For this part of the work we calculated the effective hole mass and effective electron mass of 13 crystals that contain indium, using r2SCAN as implemented in VASP, and the results are collected in the table below. The mean atomic mass depends only on the formula, so it is not an outcome of the calculations.

```json
[
  {"crystal": "ScInO3", "structure": "R-3", "hole mass (mₑ)": 1.82, "mean atomic mass (u)": 41.6, "electron mass (mₑ)": 0.449},
  {"crystal": "YScIn2N4", "structure": "R3m", "hole mass (mₑ)": 0.44, "mean atomic mass (u)": 52.4, "electron mass (mₑ)": 0.432},
  {"crystal": "Sc5InN6", "structure": "P2/m", "hole mass (mₑ)": 0.47, "mean atomic mass (u)": 35.3, "electron mass (mₑ)": 0.320},
  {"crystal": "In4BrCl3", "structure": "Cm", "hole mass (mₑ)": 0.39, "mean atomic mass (u)": 80.7, "electron mass (mₑ)": 0.291},
  {"crystal": "LuScIn2N4", "structure": "P2/m", "hole mass (mₑ)": 0.42, "mean atomic mass (u)": 63.2, "electron mass (mₑ)": 0.252},
  {"crystal": "Al3In5N8", "structure": "C2/m", "hole mass (mₑ)": 0.69, "mean atomic mass (u)": 47.9, "electron mass (mₑ)": 0.173},
  {"crystal": "AlIn3N4", "structure": "C2/m", "hole mass (mₑ)": 0.84, "mean atomic mass (u)": 53.4, "electron mass (mₑ)": 0.140},
  {"crystal": "GaIn4P5", "structure": "R3m", "hole mass (mₑ)": 0.18, "mean atomic mass (u)": 68.4, "electron mass (mₑ)": 0.097},
  {"crystal": "Al2Ga3InAs6", "structure": "P3m1", "hole mass (mₑ)": 0.22, "mean atomic mass (u)": 69.0, "electron mass (mₑ)": 0.092},
  {"crystal": "GaInCd4Ag2Se8", "structure": "Amm2", "hole mass (mₑ)": 0.25, "mean atomic mass (u)": 92.6, "electron mass (mₑ)": 0.085},
  {"crystal": "AlGa4InAs6", "structure": "P3m1", "hole mass (mₑ)": 0.18, "mean atomic mass (u)": 72.5, "electron mass (mₑ)": 0.053},
  {"crystal": "Ga2In4As3P3", "structure": "P1", "hole mass (mₑ)": 0.12, "mean atomic mass (u)": 76.4, "electron mass (mₑ)": 0.053},
  {"crystal": "AlGaInSb3", "structure": "Cc", "hole mass (mₑ)": 0.10, "mean atomic mass (u)": 96.1, "electron mass (mₑ)": 0.046}
]
```

The effective hole mass ranges from 0.10 mₑ for AlGaInSb3 up to 1.82 mₑ for ScInO3. The table suggests that a larger effective electron mass goes, more often than not, with a larger effective hole mass.

This tendency does not hold everywhere. YScIn2N4 has a larger effective electron mass than AlIn3N4 (0.432 mₑ against 0.140 mₑ), yet its effective hole mass of 0.44 mₑ is smaller than the 0.84 mₑ of AlIn3N4. The 6 crystals that contain gallium have a mean effective hole mass of 0.17 mₑ, against 0.72 mₑ for the remaining ones.